### Calculated volume per atom, Young's modulus and density of crystals that contain gallium

Calculations with PET-OMat-S, performed in UPET 0.3.1, provide the volume per atom, Young's modulus and density of 10 crystals that contain gallium, which are shown in the table.

```
crystal         structure  volume per atom (Å³)  Young's modulus (GPa)  density (g/cm³)
Li4GaBSb2            R-3m                17.285                     34              4.2
AlGaB4As6              Cm                16.890                    173              4.8
AlGa5Sb4As2            Cm                27.863                     76              5.0
Nb4AlGaC2           P-6m2                14.802                    244              6.9
Ga3In2As4P            R3m                25.547                     79              5.0
SrAl3Ga              Cmmm                21.913                     63              3.6
ScAl3Ga2N6           C2/m                 9.415                    368              5.1
Ga2Pt        antifluorite                18.185                     55             10.2
Li2Ga2SiGe          P-4m2                17.427                    100              4.0
Al2GaIn2N5            R3m                12.951                    210              5.4
```

Among the crystals in the table, ScAl3Ga2N6 has the highest Young's modulus, at 368 GPa, and Li4GaBSb2 the lowest, at 34 GPa. As a rule, though not without exceptions, the crystals whose Young's modulus is higher are those whose volume per atom is smaller. Not every pair follows this rule. With 79 GPa against 34 GPa, Ga3In2As4P has a higher Young's modulus than Li4GaBSb2, but its volume per atom is larger: 25.547 Å³ compared with 17.285 Å³. If the table is divided into the 6 crystals that contain aluminium and the others, the mean Young's modulus of the two groups is 189 GPa and 67 GPa respectively.

A calculation of this kind does not reveal whether a crystal can be made. Some of the crystals considered here exist only on paper.